# Substitution energy and density of states near the Fermi level of point defects in crystals that contain platinum

This table presents the substitution energy and density of states near the Fermi level of 7 point defects in crystals that contain platinum. The values were computed with PBE+D3(BJ) using GPAW.

```
crystal,crystal structure,defect,substitution energy (eV),DOS within 0.4 eV of the Fermi level (states/eV per atom)
TiPtSe4,P-3m1,"S-doped, cell of 24 atoms",-0.384,0.32
PdPtTe2S2,Pm,"Br-doped, cell of 24 atoms",0.189,0.35
PtTeSe,P3m1,"Br-doped, cell of 27 atoms",0.321,0.36
Pt4Te3Se5,P3m1,"Cl-doped, cell of 36 atoms",0.388,0.35
PtSe2,CdI2 type,"Cl-doped, cell of 27 atoms",0.407,0.31
PtSnSe3S,P3m1,"As-doped, cell of 24 atoms",0.453,0.25
Pt2TeS3,P3m1,"N-doped, cell of 24 atoms",3.718,0.28
```

A higher density of states near the Fermi level is usually accompanied by a lower substitution energy in this table. An exception is Br-doped PtTeSe compared with S-doped TiPtSe4. Its density of states near the Fermi level is higher: 0.36 states/eV per atom versus 0.32 states/eV per atom. Its substitution energy is higher: 0.321 eV versus −0.384 eV.

Only neutral defects are treated, and the energies assume that atoms are exchanged with the pure elements.